Computed values: minimum direct gap and surface energy relative to the bulk and H2 of films with (11-20) faces

The table lists the minimum direct gap and surface energy relative to the bulk and H2 of 10 films with (11-20) faces. All values were calculated with PBEsol in SIESTA 5.4.2.

| crystal | crystal structure | film | minimum direct gap (eV) | surface energy against bulk and H2 (J/m²) |
|---|---|---|---|---|
| Ge2Sn(11-20) | P-3m1 | 8.4 Å, H-capped | 0.869 | 0.266 |
| Si3Ge(11-20) | R3m | 9.7 Å, H-capped | 0.952 | 0.135 |
| Ge3Sn(11-20) | R3m | 6.3 Å, H-capped | 1.479 | 0.235 |
| Si2Ge3Sn(11-20) | P3m1 | 6.1 Å, H-capped | 1.552 | 0.168 |
| Si3Ge2Sn(11-20) | P3m1 | 4.0 Å, H-capped | 2.014 | 0.111 |
| SiGe2Sn(11-20) | R3m | 4.1 Å, H-capped | 2.097 | 0.171 |
| SnC(11-20) | wurtzite | 7.1 Å, H-capped | 2.728 | −0.310 |
| SiSn(11-20) | wurtzite | 4.2 Å, H-capped | 3.021 | 0.214 |
| SiGe3(11-20) | P3m1 | 4.0 Å, H-capped | 3.084 | 0.181 |
| Ge(11-20) | P6_3/mmc | 4.1 Å, H-capped | 3.173 | 0.219 |

The table shows no clear relation between the surface energy relative to the bulk and H2 and the minimum direct gap. In surface energy relative to the bulk and H2, Ge2Sn(11-20) leads the table with 0.266 J/m². SnC(11-20) comes last with −0.310 J/m².